# Electron affinity and band gap computed for single layers

We collect here the electron affinity and band gap of 9 single layers. Each value was computed with PBE using PySCF. All calculations start from structures that had been relaxed with PBEsol.

```
crystal,electron affinity (eV),band gap (eV)
GeSnSe4,5.610,0.282
Bi4Te3S3,5.072,0.495
CdBiSbTe4,4.326,0.615
MnBiSbTe4,3.902,0.544
In3Te2S,3.844,1.793
InTe,3.716,1.725
WS2,3.572,2.002
WTe2,3.346,1.221
Na2SnH6O6,1.706,4.204
```

At 4.204 eV, the band gap of Na2SnH6O6 is the largest in the set. At 0.282 eV, that of GeSnSe4 is the smallest. Where the band gap is larger, the electron affinity is usually smaller.

The trend does not hold for In3Te2S relative to WTe2. The band gap is larger for In3Te2S (1.793 eV) than for WTe2 (1.221 eV). The electron affinity of In3Te2S (3.844 eV) is nonetheless larger than that of WTe2 (3.346 eV). A mean band gap of 0.551 eV is found for the 3 crystals that contain bismuth. The other crystals give a mean of 1.871 eV.